# Table of maximum atomic spin moments for crystals that contain gadolinium

For 12 crystals that contain gadolinium, the maximum atomic spin moments were calculated with PBE using VASP, and the results are collected below. The mean atomic mass is taken from the formulas. It is not an output of the calculations.

```
crystal,structure,max. spin moment of an atom (μB),mean atomic mass (u)
GdCdHg,P6_3/mmc,6.853,156.8
GdInAu,P-62m,6.788,156.3
GdCuSn,P6_3mc,6.805,113.2
GdZn,CsCl type,6.943,111.3
GdCo2GeSn,I4mm,6.784,93.3
GdSeS,P4/nmm,6.729,89.4
GdLuO3,Pnma,6.776,76.0
LaGdSO2,P3m1,6.773,72.0
GdTaO4,P2/c,6.778,67.0
LaGdCu2O4,C2/m,6.754,60.9
NaGdO2,I4_1/amd,6.768,53.1
GdB6,Pm-3m,6.602,31.7
```

GdZn has the largest maximum atomic spin moment (6.943 μB) and GdB6 the smallest maximum atomic spin moment (6.602 μB). The maximum atomic spin moment is usually larger where the mean atomic mass is higher. Exceptions exist. One is GdSeS, whose mean atomic mass of 89.4 u is higher than the 67.0 u of GdTaO4, while its maximum atomic spin moment of 6.729 μB is smaller than the 6.778 μB of GdTaO4.